Calculations with MACE-MPA-0 in MACE gave the Young's modulus and volume per atom of 18 crystals of space group I4/mmm that contain bismuth. The table shows the results.

```
crystal        Young's modulus (GPa)  volume per atom (Å³)
Ba4BiSb2AsO12                 154.68                  15.5
BaLaBi                         38.06                  39.9
SrMnPbBi                       39.44                  30.1
BaMnBiP                        59.69                  27.1
BaRu2Bi2                       78.78                  25.5
NaLaBi                         32.84                  36.0
Bi2TeO2                        86.92                  20.6
K5Sr2Bi3                       20.42                  44.8
PtBi2                          24.02                  25.8
Ba3Bi2O6                       88.36                  20.0
Mg4Bi2O                        66.97                  20.3
Gd2Bi4IClO8                    78.37                  18.5
NaYBi                          57.36                  28.9
Na2SnBi5                       33.90                  30.1
CsLaBi                         25.04                  46.7
Bi2SeO2                        50.89                  19.1
Na4Ta2NbBiO12                 225.82                  13.2
Na2Sn5Bi                       34.59                  27.2
```

The Young's modulus and the volume per atom tend to move in opposite directions. A higher Young's modulus usually goes with a smaller volume per atom. BaLaBi and PtBi2 go against this trend. BaLaBi has the higher Young's modulus of the two, 38.06 GPa against 24.02 GPa. Yet its volume per atom is larger: 39.9 Å³ against 25.8 Å³.

BaRu2Bi2 and Bi2SeO2 also break the trend. BaRu2Bi2 has the higher Young's modulus, 78.78 GPa compared with 50.89 GPa. But its volume per atom, 25.5 Å³, is larger than the 19.1 Å³ of Bi2SeO2. The smallest volume per atom belongs to Na4Ta2NbBiO12 (13.2 Å³). The largest belongs to CsLaBi (46.7 Å³). A mean volume per atom of 40.9 Å³ holds for the 3 crystals that contain lanthanum. The other crystals have a mean volume per atom of 24.4 Å³.